### Calculated density and band gap of crystals of space group P6_3/mmc

All entries are calculated values: the density and band gap of 12 crystals of space group P6_3/mmc, computed with r2SCAN+rVV10 using VASP.

| crystal | density (g/cm³) | band gap (eV) |
|---|---|---|
| Nb2Al3Ni | 6.1 | 0.00 |
| NiSe2 | 6.3 | 0.00 |
| VS2 | 3.6 | 0.00 |
| Cr2AlC | 5.5 | 0.00 |
| SnC | 5.3 | 0.27 |
| SnS2 | 4.5 | 0.42 |
| Li3P | 1.5 | 1.02 |
| YN | 5.0 | 1.09 |
| WSe2 | 9.2 | 1.12 |
| WS2 | 7.6 | 1.14 |
| GaS | 3.9 | 1.86 |
| LuYO3 | 7.1 | 3.57 |

Within this set, the density gives no useful indication of the band gap.